Results for crystals of two elements: phonon-limited resistivity at 300 K, density of states near the Fermi level and volume per atom

This report covers 9 crystals of two elements. For each of them I calculated the phonon-limited resistivity at 300 K, density of states near the Fermi level and volume per atom with r2SCAN in the unnamed code, and the table gives the values.

| crystal | structure | resistivity from phonons at 300 K (μΩ cm) | DOS within 0.2 eV of the Fermi level (states/eV per atom) | volume per atom (Å³) |
|---|---|---|---|---|
| Y3O | P6_322 | 98.20 | 1.204 | 23.39 |
| Ti3In | Pm-3n | 92.94 | 1.242 | 17.92 |
| Zr2Si | P-62m | 42.14 | 0.641 | 19.84 |
| TaPd2 | Immm | 16.85 | 0.557 | 15.55 |
| PdSn2 | fluorite | 12.05 | 0.362 | 22.68 |
| TaIr3 | P6_3/mmc | 9.42 | 0.335 | 14.81 |
| InAg5 | P-62m | 4.46 | 0.260 | 17.95 |
| AgPd | R-3m | 2.91 | 0.448 | 15.95 |
| CuPd | R-3m | 2.88 | 0.441 | 13.37 |

- On the whole, a higher density of states near the Fermi level is mostly found in the crystals whose phonon-limited resistivity at 300 K is higher.
- The trend fails for PdSn2 and AgPd. PdSn2 leads in phonon-limited resistivity at 300 K, 12.05 μΩ cm to 2.91 μΩ cm, and yet its density of states near the Fermi level of 0.362 states/eV per atom is lower than the 0.448 states/eV per atom of AgPd.
- I see a further case with TaIr3 and CuPd: TaIr3 has the higher phonon-limited resistivity at 300 K (9.42 μΩ cm, compared with 2.88 μΩ cm for CuPd), but its density of states near the Fermi level is lower, at 0.335 states/eV per atom against 0.441 states/eV per atom.
- The 4 crystals that contain palladium have a mean phonon-limited resistivity at 300 K of 8.67 μΩ cm, while the others average 49.43 μΩ cm.
- The phonon-limited resistivity at 300 K ranges from 2.88 μΩ cm for CuPd to 98.20 μΩ cm for Y3O.